For 11 crystals that contain silicon, density, estimated Vickers hardness and Poisson's ratio were computed with MACE at the MACE-MPA-0 level and are collected below.

```
crystal       structure  density (g/cm³)  estimated Vickers hardness (GPa)  Poisson's ratio
SiGe        zinc blende              3.9                               6.5           0.2603
Si2Ge4Sn3C           Cm              5.1                               4.1           0.3062
Si3GeC2            P2_1              3.7                               9.9           0.3016
Si2Ge3Sn2C         Pmm2              5.0                               2.6           0.3650
Si3N4             I-43d              3.4                              23.1           0.2538
SiGe2Sn            Pmm2              4.8                               4.3           0.3065
SiGe4C5              Cm              5.2                              13.2           0.2753
Si7Ge3              R3m              3.2                               7.1           0.2613
SiGe7Sn2            R3m              5.1                               4.4           0.3014
Si3Ge3N8           R-3m              5.3                              31.1           0.1740
Si6GeSn             R3m              3.3                               5.8           0.2862
```

A higher estimated Vickers hardness mostly goes with a lower Poisson's ratio, though not in every case. This does not hold for Si3GeC2 and SiGe: Si3GeC2 has the higher estimated Vickers hardness (9.9 GPa against 6.5 GPa), but its Poisson's ratio is higher (0.3016 against 0.2603). Among the 5 crystals that contain tin, the mean Poisson's ratio is 0.3131. For all others it is 0.2544.